**Crystals that contain manganese: volume per atom, band gap on the k-point mesh, maximum atomic spin moment and formation energy**

Logged here are 11 crystals that contain manganese with their volume per atom, band gap on the k-point mesh, maximum atomic spin moment and formation energy, computed at the PBE+U level using VASP 6.6.1. Gaps under 0.1 eV are given as zero.

```
crystal              volume per atom (Å³)  gap on the k-point mesh (eV)  max. spin moment of an atom (μB)  formation energy (eV/atom)
ScMn2O5 (Cmcm)                       12.0                          0.00                              3.65                       -2.52
SrMn4Cu3O12 (Im-3)                   10.3                          0.00                              3.75                       -1.71
Mn2Si4Pb3O14 (P321)                  13.1                          0.63                              3.84                       -2.43
Mn3Fe4HgO12 (C2/m)                   10.7                          0.00                              4.23                       -1.60
NaScMn2O4 (P4/nmm)                   13.3                          0.31                              4.50                       -2.26
Na14MnFeO9 (P3)                      15.0                          0.00                              4.52                       -1.50
Mn3ReO6 (P-1)                        11.4                          0.00                              4.60                       -2.00
K2MnNiF6 (R3m)                       15.4                          3.95                              4.65                       -2.83
CsNa2Mn2F7 (I4/mmm)                  15.9                          3.77                              4.65                       -2.94
KNa3Mn4F12 (Pm)                      13.8                          3.81                              4.66                       -2.99
Mn3NiF8 (Cmm2)                       12.6                          3.50                              4.69                       -2.77
```

Splitting the table, the 7 crystals that contain oxygen average 0.13 eV in band gap on the k-point mesh, and the rest average 3.76 eV. Formation energy and band gap on the k-point mesh broadly run against each other here: a higher formation energy usually comes with a smaller band gap on the k-point mesh. NaScMn2O4 goes against this: its formation energy is higher than that of ScMn2O5 (-2.26 eV/atom against -2.52 eV/atom), yet its band gap on the k-point mesh is larger (0.31 eV against 0.00 eV).